**Data on crystals of three elements: volume per atom, minimum direct gap and density**

Listed here are 8 crystals of three elements together with their volume per atom, minimum direct gap and density, which were computed with PBEsol using VASP.

| crystal | structure | volume per atom (Å³) | minimum direct gap (eV) | density (g/cm³) |
|---|---|---|---|---|
| Al5In2As7 | I-4m2 | 24.31 | 1.0 | 4.3 |
| ScGaN2 | P-6m2 | 12.14 | 0.4 | 4.9 |
| Zr3Hf2O10 | R-3m | 10.72 | 3.7 | 8.2 |
| BeHgS2 | R3m | 19.27 | 0.8 | 5.9 |
| Cu2HgI4 | I-42m | 31.76 | 0.6 | 6.2 |
| TiSn3O8 | Immm | 11.79 | 1.8 | 6.2 |
| Cs2Pb2O3 | R-3m | 26.75 | 1.2 | 6.5 |
| GaInO3 | R-3c | 10.78 | 1.4 | 7.2 |

In general, a higher density goes along with a larger minimum direct gap in this set. Cu2HgI4 and Al5In2As7 go against this: Cu2HgI4 has the higher density of the two (6.2 g/cm³ against 4.3 g/cm³), yet its minimum direct gap is smaller (0.6 eV against 1.0 eV). Averaged over the 4 entries that contain oxygen, the density is 7.0 g/cm³, compared with 5.3 g/cm³ for the rest. The density ranges from 4.3 g/cm³ for Al5In2As7 up to 8.2 g/cm³ for Zr3Hf2O10.